Calculations with r2SCAN in VASP gave the mean nearest-neighbour distance, band gap and effective hole mass of 13 crystals of space group Im-3m, which are collected in the table below.

```
crystal	mean nearest-neighbour distance (Å)	band gap (eV)	hole mass (mₑ)
Cs3RbAu4	3.673	0.8	0.20
Cs3KAu4	3.646	0.6	0.20
CsRb3Au4	3.595	0.6	0.19
Cs3RbPb4Br12	3.211	2.0	0.17
CsRb3Pb4Br12	3.206	2.0	0.17
Cs4SnPb3Br12	3.189	1.6	0.15
Cs4Sn3PbBr12	3.157	0.9	0.09
Cs4GePb3Br12	3.124	1.7	0.15
Cs4Cd3PbBr12	3.007	2.4	0.55
YBi3Cl12	2.666	2.5	0.26
K4MgNi3F12	2.158	2.4	1.22
LaAl4Bi3O12	2.038	2.9	1.20
LaSc3Al4O12	1.975	2.1	0.72
```

A smaller band gap was usually found in the crystals whose mean nearest-neighbour distance was larger. Compared with Cs4Sn3PbBr12, Cs3RbPb4Br12 had a larger mean nearest-neighbour distance, 3.211 Å against 3.157 Å, and yet a larger band gap, 2.0 eV against 0.9 eV, contrary to the tendency. The 3 crystals that contain gold had a mean band gap of 0.7 eV, compared with 2.0 eV for the others. The band gap of Cs3RbPb4Br12 was 2.0 eV and that of Cs4Sn3PbBr12 was 0.9 eV, a clear difference, while their mean nearest-neighbour distance was nearly equal at 3.211 Å and 3.157 Å. Whether every one of these crystals could be synthesised was not addressed by the calculations. Some were known only as hypothetical structures.